Calculated maximum atomic spin moment and band gap on the k-point mesh for crystals of space group Fmm2 that contain oxygen

I ran r2SCAN calculations in VASP for 13 crystals of space group Fmm2 that contain oxygen, and the table gives their maximum atomic spin moment and band gap on the k-point mesh. I took the structures from an earlier relaxation with PBE+U. A gap below 0.1 eV counts as zero. Unlike the other columns, the mean atomic mass follows from the formula alone and needs no calculation.

| crystal | max. spin moment of an atom (μB) | gap on the k-point mesh (eV) | mean atomic mass (u) |
|---|---|---|---|
| Fe6Pb4O13 | 3.95 | 1.66 | 59.6 |
| Ba4Cr2Co2O9 | 2.80 | 1.31 | 53.8 |
| Ba4Cr6WO16 | 2.73 | 0.61 | 48.2 |
| Ba4Ni6MoO16 | 1.81 | 0.63 | 46.4 |
| Ba4V6MoO16 | 1.73 | 0.65 | 44.7 |
| Ba4Ni6SO16 | 1.81 | 0.91 | 44.1 |
| Sr4V2AgO9 | 0.57 | 0.00 | 44.0 |
| Sr2VMoO6 | 1.54 | 0.00 | 41.8 |
| Sr4Ni6MoO16 | 1.81 | 0.87 | 39.1 |
| Sr4Fe6O13 | 3.97 | 2.20 | 38.8 |
| Sr4Co6SeO16 | 2.73 | 0.00 | 38.5 |
| Sr4Fe6SeO16 | 3.97 | 2.14 | 37.8 |
| Ca4Ni6MoO16 | 1.84 | 0.99 | 32.0 |

- Where the band gap on the k-point mesh is larger, the maximum atomic spin moment is mostly larger too.
- The tendency does not hold for Ba4V6MoO16 and Sr4Co6SeO16. With 0.65 eV against 0.00 eV, Ba4V6MoO16 has the larger band gap on the k-point mesh, but its maximum atomic spin moment, 1.73 μB, is smaller than that of Sr4Co6SeO16, 2.73 μB.
- I found a further exception in Ba4Ni6SO16 and Ba4Cr6WO16. The band gap on the k-point mesh of Ba4Ni6SO16 is larger (0.91 eV versus 0.61 eV for Ba4Cr6WO16), but its maximum atomic spin moment is smaller than that of Ba4Cr6WO16 (1.81 μB versus 2.73 μB).